Below are 10 single layers. For each one, VASP calculations at the rev-vdW-DF2 level give the electron affinity, minimum direct gap, ionisation energy and mean nearest-neighbour distance shown.

```
crystal,electron affinity (eV),minimum direct gap (eV),ionisation energy (eV),mean nearest-neighbour distance (Å)
HgPbTe2,4.9,0.453,5.4,2.91
MgIn2Se4,4.8,0.707,5.5,2.60
TiS2,6.2,1.022,6.9,2.44
SnPb2O3,2.4,2.230,4.7,2.25
InI,2.8,2.289,5.0,3.23
SnPbCl2O2,5.0,2.544,7.1,2.22
AgPb4ClO4,3.0,2.740,5.6,2.31
YBrO,2.8,4.600,7.4,2.54
Mg3ICl5,2.5,4.849,7.3,2.55
BeCl2,1.9,6.310,7.8,2.26
```

As the minimum direct gap rises, the ionisation energy tends to rise too. Compare SnPb2O3 and HgPbTe2: the minimum direct gap is 2.230 eV for SnPb2O3 and 0.453 eV for HgPbTe2, while the ionisation energy is 4.7 eV and 5.4 eV. So SnPb2O3 has the larger minimum direct gap but a lower ionisation energy.